The 8 crystals of space group P4/mmm considered here were each calculated with optB86b-vdW, using VASP, and their net spin moment per atom, degree of spin polarisation near the Fermi level and mean nearest-neighbour distance are collected in the table.

| crystal | net moment per atom (μB) | degree of spin polarisation (%) | mean nearest-neighbour distance (Å) |
|---|---|---|---|
| Fe2PdPt | 1.6 | 51 | 2.6655 |
| MnFeNi6 | 1.2 | 36 | 2.4776 |
| FeNiPt2 | 1.2 | 54 | 2.6502 |
| MnFePd6 | 1.1 | 14 | 2.7197 |
| MnFePt6 | 1.1 | 3 | 2.7442 |
| TaCrN2 | 0.6 | 4 | 2.1242 |
| VGe2Pb | 0.4 | 4 | 2.6246 |
| Ta2CoRu | 0.3 | 14 | 2.6665 |

No consistent tendency in the degree of spin polarisation near the Fermi level can be read from the mean nearest-neighbour distance for this set of crystals. In the sequence MnFeNi6 2.4776 Å, MnFePd6 2.7197 Å, MnFePt6 2.7442 Å, only one element changes, descending one group of the periodic table, and each step raises the mean nearest-neighbour distance.